Point defects in crystals that contain hafnium: maximum shift of a host atom, defect formation energy and outward shift of the neighbours

Set: 8 point defects in crystals that contain hafnium. Quantities: maximum shift of a host atom, defect formation energy and outward shift of the neighbours. Source: PBE calculations in the unnamed plane-wave code.

```
crystal	crystal structure	defect	max. shift of a host atom (Å)	defect formation energy (eV)	mean outward shift of neighbours (Å)
Hf6NiSb2	P-62m	Sb vacancy, cell of 26 atoms	0.1	3.9	-0.05
HfFe2	cubic Laves	Fe-on-Hf antisite, cell of 24 atoms	0.1	1.7	-0.03
ZrHf	WC type	Hf-on-Zr antisite, cell of 36 atoms	0.0	0.0	-0.01
HfO2	P2_1/c	O vacancy (4-fold site), cell of 23 atoms	0.1	1.0	-0.01
HfTi3O8	Immm	Hf-on-Ti antisite (site 2 of 2), cell of 36 atoms	0.1	-1.0	0.09
HfPdBi	I4mm	Bi-on-Hf antisite, cell of 27 atoms	0.3	1.1	0.26
HfGeO4	Cmmm	Ge vacancy, cell of 47 atoms	0.4	10.2	0.27
Ba3HfTi2O9	Pmm2	O vacancy (site 3 of 6), cell of 29 atoms	0.3	5.5	0.31
```

A higher defect formation energy usually goes with a larger maximum shift of a host atom in this table. Compare the Sb vacancy in Hf6NiSb2 and the Bi-on-Hf antisite in HfPdBi. The Sb vacancy in Hf6NiSb2 has the higher defect formation energy, 3.9 eV against 1.1 eV. Its maximum shift of a host atom, 0.1 Å, is still smaller than the 0.3 Å of the Bi-on-Hf antisite in HfPdBi.